## A table of density, lattice parameter a and band gap for crystals with the fluorite structure

This table collects calculated density, lattice parameter a and band gap for 11 crystals with the fluorite structure, obtained with PBE in ABINIT.

| crystal | density (g/cm³) | a (Å) | band gap (eV) |
|---|---|---|---|
| CaF2 | 3.11 | 5.506 | 7.2 |
| BaF2 | 4.70 | 6.279 | 6.6 |
| SrCl2 | 3.02 | 7.037 | 5.2 |
| CdF2 | 6.07 | 5.480 | 2.9 |
| BaH2 | 3.65 | 6.331 | 1.4 |
| SrH2 | 2.96 | 5.861 | 0.9 |
| CaH2 | 1.75 | 5.426 | 0.2 |
| NbAl2 | 4.00 | 6.249 | 0.0 |
| TaAl2 | 6.35 | 6.263 | 0.0 |
| TiAl2 | 2.83 | 6.208 | 0.0 |
| MgH2 | 1.62 | 4.760 | 0.0 |

Each step down the group in the series MgH2 0.0 eV, CaH2 0.2 eV, SrH2 0.9 eV, BaH2 1.4 eV leads to a higher band gap. The lattice parameter a does not follow the band gap in any clear way for these crystals. Taking the 3 crystals that contain fluorine separately, their mean band gap is 5.6 eV, compared with 1.0 eV for the remaining crystals.